Table of heat capacity at 300 K, band gap and mean nearest-neighbour distance for crystals of three elements

Here you find 9 crystals of three elements. For each of them, the heat capacity at 300 K, band gap and mean nearest-neighbour distance were calculated with PBE in Quantum ESPRESSO 7.5, and the table shows the results.

| crystal | structure | isobaric heat capacity at 300 K (J/(K·mol of atoms)) | band gap (eV) | mean nearest-neighbour distance (Å) |
|---|---|---|---|---|
| Sr2SeS | P4/mmm | 24.6 | 2.36 | 3.0903 |
| Na2BrCl | P4/mmm | 26.1 | 4.44 | 2.9406 |
| Al2SbAs | P-4m2 | 22.7 | 0.69 | 2.5587 |
| Na2HF | P4/mmm | 20.8 | 3.53 | 2.3798 |
| Sc4SN3 | Pm-3m | 21.4 | 0.00 | 2.3535 |
| CaMg3O4 | Pm-3m | 20.7 | 3.40 | 2.2229 |
| KMgF3 | cubic perovskite | 22.4 | 6.97 | 2.1929 |
| HfTi2B6 | R-3m | 15.4 | 0.00 | 1.9846 |
| B2AsN | P-4m2 | 15.4 | 0.00 | 1.7887 |

If you compare the mean nearest-neighbour distance and the heat capacity at 300 K column, you will see that a larger mean nearest-neighbour distance mostly goes with a higher heat capacity at 300 K. Na2HF and KMgF3 go against this tendency. The mean nearest-neighbour distance is 2.3798 Å for Na2HF and 2.1929 Å for KMgF3, so it is larger for Na2HF, but the heat capacity at 300 K of Na2HF is lower: 20.8 J/(K·mol of atoms) compared with 22.4 J/(K·mol of atoms).

As a rule, PBE gives band gaps smaller than those found in measurements.